Computed formation energy, lattice parameter a and density of crystals of space group Fmm2

Below are MACE-MPA-0+D3(BJ) values of formation energy, lattice parameter a and density for 10 crystals of space group Fmm2, obtained with MACE 0.3.16.

```
crystal        formation energy (eV/atom)   a (Å)  density (g/cm³)
Zn2Cd2Te3Se                         −0.42  8.7346             5.64
Zn2Cd2TeSe3                         −0.55  8.4268             5.52
BaZrHfSnO6                          −3.11  8.3858             6.96
Ba2CaTi4PbO12                       −3.12  7.8598             5.96
Cu2WSe2S2                           −0.35  7.5995             5.73
Sc7AlN8                             −1.87  7.3145             3.71
ZrHf2TiBr4N4                        −1.78  7.0150             5.96
AlB7As8                              0.51  6.8517             3.79
Cs2Pt3Se2S2                         −0.72  6.5258             7.44
Ba3Ti2O7                            −3.25  5.7184             5.92
```

Among these crystals, Zn2Cd2Te3Se shows the largest lattice parameter a and Ba3Ti2O7 the smallest, with 8.7346 Å and 5.7184 Å. Here the formation energy does not follow the lattice parameter a in any evident way.